# Calculated maximum shift of a host atom and defect formation energy for point defects in crystals that contain iron

This brief covers 13 point defects in crystals that contain iron. The maximum shift of a host atom and defect formation energy in the table come from my MACE-MPA-0 calculations in MACE.

| crystal | crystal structure | defect | max. shift of a host atom (Å) | defect formation energy (eV) |
|---|---|---|---|---|
| Fe | fcc | Fe vacancy, cell of 26 atoms | 0.02 | 1.7 |
| VAlFeCo | F-43m | Co-on-Fe antisite, cell of 32 atoms | 0.03 | -0.1 |
| FeNiN | P4/mmm | Fe-on-Ni antisite, cell of 24 atoms | 0.04 | 0.1 |
| AlFe3 | Fm-3m | Fe vacancy (next to 8 Fe), cell of 31 atoms | 0.05 | 2.0 |
| FeNi2Pd | P4/mmm | Ni-on-Pd antisite, cell of 32 atoms | 0.05 | 0.0 |
| V2MnFe | P4/mmm | Mn vacancy, cell of 31 atoms | 0.07 | 2.5 |
| Mn3Fe5 | Im-3m | Fe vacancy (next to 2 Fe and 6 Mn), cell of 31 atoms | 0.09 | 1.6 |
| FeAsS | P2_1/c | As vacancy, cell of 35 atoms | 0.12 | 2.2 |
| Mn2Fe2Co | I4mm | Co vacancy, cell of 24 atoms | 0.13 | 1.5 |
| FeCu2SnSe4 | I-42m | Sn vacancy, cell of 31 atoms | 0.13 | 1.5 |
| FeNi | P4/mmm | B interstitial, cell of 33 atoms | 0.16 | 0.5 |
| Lu2Al3Fe | R-3m | Lu vacancy, cell of 23 atoms | 0.21 | 2.2 |
| Cr2FeS4 | spinel | S interstitial, cell of 29 atoms | 1.13 | 1.2 |

The Mn vacancy in V2MnFe has the highest defect formation energy here (2.5 eV), while the Co-on-Fe antisite in VAlFeCo has the lowest (-0.1 eV). In this table, the defect formation energy and the maximum shift of a host atom show no clear relation. The crystals that contain nickel, 3 in number, average 0.2 eV in defect formation energy, while the rest average 1.6 eV. The defects are neutral, and their energies are for atoms exchanged with the pure elements.